Table of refractive index and mean nearest-neighbour distance for crystals that contain lead

The table contains 6 crystals that contain lead. For each crystal it shows the refractive index and mean nearest-neighbour distance, calculated with r2SCAN in the unnamed code.

```
crystal       structure  long-wavelength refractive index  mean nearest-neighbour distance (Å)
Cs3RbPb4Br12         Pm                             1.910                               3.1081
MgPb2Br6          P-31m                             2.097                               2.7860
Ba2PbO4          I4/mmm                             2.152                               2.2745
HfPbO3              R3m                             2.306                               2.1089
PbSb2O6           P-31m                             2.020                               2.0613
ZrTiPb2O6          I4mm                             2.453                               2.0437
```

Cs3RbPb4Br12 has the largest mean nearest-neighbour distance, 3.1081 Å. ZrTiPb2O6 has the smallest, 2.0437 Å. The refractive index and the mean nearest-neighbour distance tend to move in opposite directions: a higher refractive index usually goes with a smaller mean nearest-neighbour distance. Ba2PbO4 and PbSb2O6 do not follow this tendency. Ba2PbO4 has the higher refractive index (2.152 against 2.020), but its mean nearest-neighbour distance is larger (2.2745 Å against 2.0613 Å).